For 13 crystals of space group P4/nmm, we calculated the densities of states near the Fermi level with SCAN, using VASP, and collect the results in the following table. The crystal structures used here had been relaxed beforehand with r2SCAN. The mean atomic mass is given for reference. It depends only on the formula and was not computed.

```
crystal   mean atomic mass (u)  DOS within 0.2 eV of the Fermi level (states/eV per atom)
TiAlN2                    25.7                                                      0.183
ScTiSi                    40.3                                                      0.754
ZrTiSi                    55.7                                                      0.829
LiFeSb                    61.5                                                      0.478
ZrCuSiAs                  64.4                                                      0.163
CdSnO2                    65.8                                                      0.169
TiNbCu                    68.1                                                      0.874
TiCuMo                    69.1                                                      0.482
ZrCuGe2                   75.0                                                      0.395
HfTiSi                    84.8                                                      0.781
NiRu2                     86.9                                                      1.238
TiCuW                     98.4                                                      0.478
CaHgBiF                  117.2                                                      0.186
```

No clear trend links the density of states near the Fermi level to the mean atomic mass in this table. The density of states near the Fermi level ranges from 0.163 states/eV per atom for ZrCuSiAs to 1.238 states/eV per atom for NiRu2.